Listed below are 10 crystals with the Heusler structure, each with its lattice parameter a and formation energy, all calculated with PET-OMat-S as implemented in UPET.

| crystal | a (Å) | formation energy (eV/atom) |
|---|---|---|
| Mn2AlW | 5.91 | -0.24 |
| VCo2Sn | 6.02 | -0.08 |
| Ti2NiMo | 6.15 | -0.28 |
| NbMn2Al | 6.01 | -0.28 |
| LiPd2Ge | 6.08 | -0.61 |
| KNa2Sb | 7.81 | -0.43 |
| Li2CuSn | 6.28 | -0.20 |
| ZrRu2Sn | 6.47 | -0.57 |
| Ca2LiMg | 7.95 | -0.03 |
| Mg2ZnAg | 6.63 | -0.16 |

Of the crystals listed, Ca2LiMg has the largest lattice parameter a, at 7.95 Å, and Mn2AlW the smallest lattice parameter a, at 5.91 Å. Within this set of crystals, the formation energy does not appear to depend on the lattice parameter a in any systematic way. For VCo2Sn and LiPd2Ge the lattice parameter a is practically the same (6.02 Å and 6.08 Å), whereas the formation energy is not (-0.08 eV/atom and -0.61 eV/atom).